Results for crystals of space group Cm: band gaps

We calculated band gaps for 13 crystals of space group Cm. The method was LDA and the program was FLEUR MaX-R8.1. The results are collected in the table below. Before these calculations, each structure had been relaxed with rev-vdW-DF2. Keep in mind that the mean atomic mass is fixed by the formula. It is not an outcome of the calculations.

```
crystal	mean atomic mass (u)	band gap (eV)
AlB2N3	15.1	2.968
Mg2CuGeO4	31.1	0.000
GeSn3O4	61.6	1.304
GaInS2	62.2	1.222
CdSnO2	65.8	0.755
Sn4AsClF4	66.1	0.439
CdSn3O4	66.6	0.826
NbWS4	67.5	0.000
GaInSe2	85.6	0.605
PtSnSe2S2	89.3	0.261
NbWSe4	98.8	0.000
GaInTe2	109.9	0.000
NbWTe4	131.2	0.000
```

Most crystals with a higher mean atomic mass have a smaller band gap. This is a tendency, not a strict rule. The tendency does not hold everywhere. Take CdSn3O4 and Mg2CuGeO4. The mean atomic mass of CdSn3O4 is 66.6 u and that of Mg2CuGeO4 is 31.1 u, so CdSn3O4 has the higher mean atomic mass. Even so, the band gap of CdSn3O4 is larger than that of Mg2CuGeO4, 0.826 eV compared with 0.000 eV. For the band gap, a mean of 0.000 eV holds for the 3 crystals that contain niobium, and a mean of 0.838 eV for the others.

We should expect the band gaps from LDA to be somewhat small. They are usually below the measured ones.